**Crystals with the Heusler structure and their volumes per atom**

Below, the table shows the volumes per atom of 11 crystals with the Heusler structure, as we calculate them with WC in Quantum ESPRESSO. Unlike the other columns, the mean atomic mass is not a calculated result but follows from the formula.

| crystal | volume per atom (Å³) | mean atomic mass (u) |
|---|---|---|
| ScInAg2 | 18.68 | 94 |
| ScCdAg2 | 18.38 | 93 |
| Sc2ZnIr | 16.98 | 87 |
| LiSc2Pt | 17.44 | 73 |
| CsK2Bi | 41.31 | 105 |
| TaAlRu2 | 14.47 | 103 |
| Sc2ZnPd | 17.76 | 65 |
| ScAlAg2 | 17.32 | 72 |
| CsK2Sb | 39.14 | 83 |
| MgScAg2 | 18.50 | 71 |
| CsK2P | 32.61 | 61 |

For this set of crystals, knowing the mean atomic mass tells us little about the volume per atom. At 41.31 Å³, the volume per atom of CsK2Bi is the largest volume per atom in the table. The smallest volume per atom belongs to TaAlRu2, with 14.47 Å³. If we split the table, the 3 crystals that contain potassium reach a mean volume per atom of 37.69 Å³, and the rest reach 17.44 Å³.